**Computed elastic constant C13, elastic constant C12 and mean nearest-neighbour distance for a set of crystals of space group R-3m**

We calculated the elastic constant C13, elastic constant C12 and mean nearest-neighbour distance of 9 crystals of space group R-3m with PET-OMat-S, using UPET 0.3.1, and collect the results in the table below. The column for the mean atomic mass contains values derived from the chemical formulae, not from the calculations.

| crystal | C13 (GPa) | mean atomic mass (u) | C12 (GPa) | mean nearest-neighbour distance (Å) |
|---|---|---|---|---|
| Mn2TeS | 26.22 | 67.4 | 32 | 2.60 |
| LaLuH6 | 28.34 | 40.0 | 49 | 2.21 |
| FeCoSi4 | 77.46 | 37.9 | 90 | 2.33 |
| LiAl2CuPd4 | 84.66 | 68.8 | 115 | 2.61 |
| Sc2Ga2InN5 | 84.75 | 41.4 | 125 | 2.22 |
| Cu3Rh | 100.53 | 73.4 | 120 | 2.57 |
| Fe2Co4AgSi | 105.91 | 60.4 | 133 | 2.39 |
| TiPtN2 | 164.46 | 67.7 | 243 | 2.15 |
| Ta2Nb3N5 | 258.06 | 71.1 | 217 | 2.20 |

For the majority of entries, a crystal whose elastic constant C12 is higher than that of another also has a higher elastic constant C13. This trend is not without exceptions. Sc2Ga2InN5 has a higher elastic constant C12 than Cu3Rh (125 GPa against 120 GPa), yet its elastic constant C13 is lower (84.75 GPa against 100.53 GPa).